For 9 crystals that contain niobium, the table reports the density and mean nearest-neighbour distance as calculated with rev-vdW-DF2 in VASP.

| crystal | density (g/cm³) | mean nearest-neighbour distance (Å) |
|---|---|---|
| Nb3WTeSe4S3 (Cm) | 6.5 | 2.518 |
| NbSnSe4 (C2/m) | 6.0 | 2.636 |
| NbMoSe2S2 (P3m1) | 5.7 | 2.491 |
| NbVSe2S2 (P-3m1) | 5.3 | 2.481 |
| NbMo3S8 (P-6m2) | 4.9 | 2.426 |
| NbS2 (Pa-3) | 4.7 | 2.488 |
| NbSn3SeS7 (P3m1) | 4.6 | 2.576 |
| NbFeS4 (Pm) | 4.4 | 2.327 |
| NbMnS4 (Amm2) | 4.2 | 2.384 |

The table places NbSnSe4 at the top in mean nearest-neighbour distance with 2.636 Å and NbFeS4 at the bottom with 2.327 Å. As a rule, the mean nearest-neighbour distance is larger where the density is higher, with some exceptions. NbVSe2S2 runs against this trend. Its density is higher than that of NbSn3SeS7 (5.3 g/cm³ against 4.6 g/cm³), yet its mean nearest-neighbour distance is smaller (2.481 Å against 2.576 Å).